What follows is a table of mean nearest-neighbour distance and band gap for 6 crystals of space group P-3m1, computed with SIESTA 5.4.2 at the LDA level. Unlike the other columns, the mean atomic mass is not calculated in these runs. It is derived from the formula alone.

| crystal | mean nearest-neighbour distance (Å) | mean atomic mass (u) | band gap (eV) |
|---|---|---|---|
| NbMoN2 | 2.171 | 54 | 0.0 |
| Y3AgIr2 | 2.922 | 127 | 0.0 |
| Ge3Te2Se | 2.890 | 92 | 0.3 |
| MgCdSe2 | 2.756 | 74 | 0.7 |
| AlIn2N3 | 2.191 | 50 | 1.2 |
| BSe | 1.894 | 45 | 1.9 |

In general, the mean atomic mass runs against the band gap: where the band gap is larger, the mean atomic mass is usually lower. An example that runs the other way is Ge3Te2Se, whose band gap of 0.3 eV is larger than the 0.0 eV of NbMoN2, while its mean atomic mass, 92 u, is higher than the 54 u found for NbMoN2. Calculated with LDA, band gaps are usually somewhat smaller than their measured counterparts.